### Computed formation energy, density and volume per atom for a set of crystals of three elements

The following values of formation energy, density and volume per atom for 8 crystals of three elements are calculated, not measured. The calculations used SevenNet-0 as implemented in SevenNet 0.13.0.

| crystal | structure | formation energy (eV/atom) | density (g/cm³) | volume per atom (Å³) |
|---|---|---|---|---|
| GaInSe2 | I222 | −0.44 | 5.28 | 26.92 |
| NiCu2Te3 | P-6m2 | −0.01 | 6.35 | 24.79 |
| ZrHfS4 | Cmmm | −1.45 | 4.73 | 23.27 |
| ThFePb | P-62m | −0.11 | 12.28 | 22.31 |
| NaI3O8 | P-4 | −0.64 | 4.24 | 17.34 |
| ZrGeO4 | Pmma | −2.42 | 4.87 | 12.95 |
| BeAl2Ni3 | P-3m1 | −0.59 | 5.97 | 11.08 |
| Al4SnO8 | C2/m | −2.71 | 4.16 | 10.88 |

In terms of volume per atom, GaInSe2 comes top with 26.92 Å³ and Al4SnO8 bottom with 10.88 Å³. Crystals with a higher formation energy generally have a larger volume per atom as well, though not without exception. The tendency does not hold for BeAl2Ni3 and ZrHfS4. Although BeAl2Ni3 has a higher formation energy (−0.59 eV/atom, against −1.45 eV/atom for ZrHfS4), its volume per atom of 11.08 Å³ is smaller than the 23.27 Å³ of ZrHfS4. Splitting the table, the 3 crystals that contain oxygen give a mean volume per atom of 13.72 Å³, while the others give 21.67 Å³.